Crystals of space group R-3m: elastic constant C12 and elastic constant C33 from calculation

Each of the 10 crystals of space group R-3m in this table has its elastic constant C12 and elastic constant C33 from a MACE-MPA-0 calculation run in MACE 0.3.16. A calculation can describe a crystal without showing that it can be made. Some of the crystals here exist only on paper.

\begin{tabular}{lrr}
\hline
crystal & C12 (GPa) & C33 (GPa) \\
\hline
Ti4FeNiIr2 & 152.35 & 288.1 \\
Zr2Ta3C5 & 184.22 & 578.6 \\
AgAuPdSn & 96.27 & 135.7 \\
Mg3Cu2O5 & 213.57 & 279.6 \\
Y2ScAlN4 & 123.15 & 413.2 \\
Ge3Sn3As8 & 46.87 & 74.1 \\
Fe5Ni & 71.34 & 93.3 \\
Y3Ga2N5 & 125.27 & 332.3 \\
Mg3ZnO4 & 88.49 & 313.4 \\
TiSiO4 & 81.46 & 214.2 \\
\hline
\end{tabular}

At the top stands Mg3Cu2O5, whose elastic constant C12 of 213.57 GPa is the highest in the table. At the other end lies Ge3Sn3As8, at 46.87 GPa. Sorting the table by elastic constant C12 reveals a broad trend: crystals with a higher elastic constant C12 mostly have a higher elastic constant C33 too. The rule does not hold for every pair. Mg3Cu2O5 has a higher elastic constant C12 than Y2ScAlN4 (213.57 GPa against 123.15 GPa), yet a lower elastic constant C33 (279.6 GPa against 413.2 GPa).